For 10 crystals of three elements, we calculated Drude plasma energies with PBEsol as implemented in VASP 6.6.1, and the results are collected below. The mean atomic mass column is not a result of the calculations but follows from the formula.

| crystal | structure | Drude plasma energy (eV) | mean atomic mass (u) |
|---|---|---|---|
| YGaAu | P6_3/mmc | 5.2 | 119 |
| CuAgSb2 | P-3m1 | 7.1 | 104 |
| TaMoSi | Fmmm | 4.0 | 102 |
| ZrWC | P3m1 | 1.8 | 96 |
| TiTaC | R3m | 4.6 | 80 |
| Ti3Zn2W | P4/mmm | 3.6 | 76 |
| HfNbC2 | R-3m | 5.7 | 74 |
| TiCu2Mo | P4mm | 3.5 | 68 |
| CaPd2P2 | I4/mmm | 5.1 | 63 |
| VMoN2 | P-6m2 | 4.3 | 44 |

Looking at the Drude plasma energy, CuAgSb2 sits at the top with 7.1 eV, while ZrWC is at the bottom with 1.8 eV. For these crystals, the Drude plasma energy does not follow the mean atomic mass in any consistent way.